Tabulated are calculated band gaps (r2SCAN+D4, VASP 6.6.1) for 12 crystals that contain sulfur. Structures were relaxed beforehand with r2SCAN. The mean atomic mass is not a calculated result but follows from the formula.

```
crystal          structure  mean atomic mass (u)  band gap (eV)
MgZnS2                 R3m                    38          3.014
MgZn4S5                I-4                    45          2.972
ZnS            zinc blende                    49          2.719
Zn2SeS              Pmn2_1                    60          2.197
MgCd2HgS4            I-42m                    72          1.610
MgCu2SiSe3S             Cm                    56          1.465
CuInS2               I-42d                    61          0.382
CdHgTeS               P3m1                   118          0.000
CdHgTeS                R3m                   118          0.000
Hg2TeS                 R3m                   140          0.000
MgCd6Hg5Te6S6         P31m                   111          0.000
Hg2SeS                  Cm                   128          0.000
```

The mean atomic mass barely separates Zn2SeS (60 u) from CuInS2 (61 u), whereas the band gap does: 2.197 eV against 0.382 eV. Crystals with a higher mean atomic mass mostly have a smaller band gap. Counter to this, the band gap of Zn2SeS (2.197 eV) is larger than that of MgCu2SiSe3S (1.465 eV), although Zn2SeS has the higher mean atomic mass (60 u against 56 u). The 4 crystals that contain zinc have a mean band gap of 2.725 eV, against 0.432 eV for the rest.